Here we collect 9 crystals of space group P-62m that contain arsenic. For each one the table gives the lattice parameter c, formation energy and net spin moment per atom, calculated with PBE using the unnamed plane-wave code. Keep in mind that not every crystal listed here has necessarily been made. Some are known only from calculations, and these calculations cannot show whether they can be made.

```json
[
  {"crystal": "Mn2As", "c (Å)": 3.448, "formation energy (eV/atom)": -0.157, "net moment per atom (μB)": 1.7},
  {"crystal": "CrCuAs", "c (Å)": 3.867, "formation energy (eV/atom)": 0.085, "net moment per atom (μB)": 1.3},
  {"crystal": "Mn3Ru3AsP2", "c (Å)": 3.663, "formation energy (eV/atom)": -0.363, "net moment per atom (μB)": 1.3},
  {"crystal": "CrPtAs", "c (Å)": 3.629, "formation energy (eV/atom)": -0.119, "net moment per atom (μB)": 1.1},
  {"crystal": "Mn3Co3AsP2", "c (Å)": 3.531, "formation energy (eV/atom)": -0.478, "net moment per atom (μB)": 1.0},
  {"crystal": "CrNiAs", "c (Å)": 3.623, "formation energy (eV/atom)": -0.202, "net moment per atom (μB)": 1.0},
  {"crystal": "Mn3Ni3AsP2", "c (Å)": 3.530, "formation energy (eV/atom)": -0.429, "net moment per atom (μB)": 0.9},
  {"crystal": "CrFeAs", "c (Å)": 3.675, "formation energy (eV/atom)": -0.086, "net moment per atom (μB)": 0.7},
  {"crystal": "FeReAs", "c (Å)": 3.919, "formation energy (eV/atom)": 0.154, "net moment per atom (μB)": 0.1}
]
```

FeReAs comes out on top in lattice parameter c, at 3.919 Å, while Mn2As sits at the bottom with 3.448 Å. If you compare pairs of crystals, the one with the higher formation energy mostly also has the larger lattice parameter c. Compare Mn2As with Mn3Ru3AsP2: Mn2As has a higher formation energy (-0.157 eV/atom versus -0.363 eV/atom), and still its lattice parameter c of 3.448 Å is smaller than the 3.663 Å of Mn3Ru3AsP2.